Computed volume per atom, band gap on the k-point mesh and maximum atomic spin moment of crystals of three elements

Calculated volume per atom, band gap on the k-point mesh and maximum atomic spin moment are given here for 13 crystals of three elements. The method is PBE+U, and the program is VASP 6.6.1. Gaps under 0.1 eV are given as zero. Unlike the other columns, the mean atomic mass follows directly from the formula.

| crystal | mean atomic mass (u) | volume per atom (Å³) | gap on the k-point mesh (eV) | max. spin moment of an atom (μB) |
|---|---|---|---|---|
| Gd3Zn2Si3 (Cmcm) | 85.85 | 20.34 | 0.00 | 7.1 |
| GdFe4As12 (Im-3) | 75.28 | 17.07 | 0.00 | 6.9 |
| Gd4Se3N2 (Pnnm) | 99.33 | 23.38 | 1.03 | 6.9 |
| EuCd2Ni4 (I4/mcm) | 87.36 | 17.54 | 0.00 | 6.7 |
| Eu2MoB2 (Pnma) | 84.30 | 22.42 | 0.00 | 6.7 |
| Fe2Pb3O8 (C2) | 66.25 | 15.93 | 0.00 | 4.1 |
| CaMn2F8 (I422) | 27.45 | 14.29 | 3.30 | 3.8 |
| FeB4O7 (Cmcm) | 17.59 | 7.93 | 4.18 | 3.8 |
| Fe2Cu2O3 (I4_1/amd) | 40.97 | 13.40 | 1.21 | 3.7 |
| MnI2O7 (Cmcm) | 42.07 | 14.55 | 0.23 | 3.1 |
| HfVF7 (P2_1) | 40.27 | 14.69 | 3.06 | 1.9 |
| Sr2Ni7F18 (P-1) | 34.37 | 12.25 | 5.37 | 1.8 |
| VPb2O4 (P4_2/mbc) | 75.62 | 16.67 | 1.47 | 1.1 |

Crystals with a larger maximum atomic spin moment mostly have a smaller band gap on the k-point mesh. The rule has exceptions. Compare Gd4Se3N2 with Fe2Pb3O8. The maximum atomic spin moment of Gd4Se3N2 is larger: 6.9 μB against 4.1 μB. The band gap on the k-point mesh of Gd4Se3N2 is larger: 1.03 eV against 0.00 eV. The maximum atomic spin moment is largest for Gd3Zn2Si3 (7.1 μB). It is smallest for VPb2O4 (1.1 μB).